**Crystals of space group P3m1 that contain carbon: elastic constant C33 and volume per atom**

Calculations with PET-MAD-S 1.6 in UPET provided the elastic constant C33 and volume per atom of the 8 crystals of space group P3m1 that contain carbon in the table.

<table>
<tr><th>crystal</th><th>C33 (GPa)</th><th>volume per atom (Å³)</th></tr>
<tr><td>NbSi4C5</td><td>473</td><td>11.1</td></tr>
<tr><td>TaSi4C5</td><td>485</td><td>11.1</td></tr>
<tr><td>Zr2MoCN2</td><td>392</td><td>11.7</td></tr>
<tr><td>Hf2TaSi3C6</td><td>421</td><td>12.8</td></tr>
<tr><td>TiTa5Al2C4</td><td>248</td><td>13.1</td></tr>
<tr><td>SiPbC2</td><td>326</td><td>14.2</td></tr>
<tr><td>ZrSi3Ge2C2</td><td>311</td><td>15.0</td></tr>
<tr><td>HfSi2SnC2</td><td>306</td><td>15.0</td></tr>
</table>

A larger volume per atom is mostly accompanied by a lower elastic constant C33 in this table. Compared with TiTa5Al2C4, ZrSi3Ge2C2 has a larger volume per atom (15.0 Å³ against 13.1 Å³) and nevertheless a higher elastic constant C33 (311 GPa against 248 GPa). TaSi4C5 has the highest elastic constant C33 of all entries, 485 GPa, while TiTa5Al2C4 has the lowest elastic constant C33, 248 GPa.